**Table of minimum direct gap, volume per atom and formation energy for crystals that contain antimony**

Here we report calculated minimum direct gap, volume per atom and formation energy for 16 crystals that contain antimony. All values come from PBE calculations run in GPAW.

```
crystal        structure  minimum direct gap (eV)  volume per atom (Å³)  formation energy (eV/atom)
Sb2AsPO10             C2                     2.19                 13.44                       -1.44
AgSbF4              R-3m                     2.62                 15.75                       -1.79
Cd3WPb3Sb2O14       P321                     2.49                 18.04                       -1.32
LaScSb2O6            R3m                     3.57                 18.42                       -2.33
Al2BSbAs2          I-4m2                     0.29                 22.11                        0.04
Al4SbAsP2          P-42m                     0.62                 23.66                       -0.43
Al4SbAs2P           Amm2                     0.72                 24.41                       -0.40
LiSbSe2               Cm                     0.19                 24.42                       -0.63
Al3SbAsP            Imm2                     1.14                 24.63                       -0.38
Ge2Sb2S5              Cm                     0.47                 24.98                       -0.22
Al4Sb2AsP             Pm                     0.82                 25.84                       -0.33
NaSbTeSe             R3m                     1.18                 29.25                       -0.55
K2Pb2SbP            P3m1                     0.31                 35.81                       -0.29
K2LiSb              Cmcm                     0.97                 36.10                       -0.49
K4ZnSbAs             R3m                     0.82                 40.50                       -0.45
K5Sr2Sb3          I4/mmm                     0.50                 42.47                       -0.62
```

At the top end of the minimum direct gap values sits LaScSb2O6 with 3.57 eV. At the bottom end is LiSbSe2 with 0.19 eV. Crystals with a larger minimum direct gap mostly show a lower formation energy, although not every pair need follow this. Compare Al4Sb2AsP and LiSbSe2. Al4Sb2AsP has the larger minimum direct gap, 0.82 eV against 0.19 eV, yet the formation energy of Al4Sb2AsP, at -0.33 eV/atom, is higher than the -0.63 eV/atom of LiSbSe2. The 3 crystals that contain oxygen have a mean minimum direct gap of 2.75 eV, compared with 0.82 eV for the rest.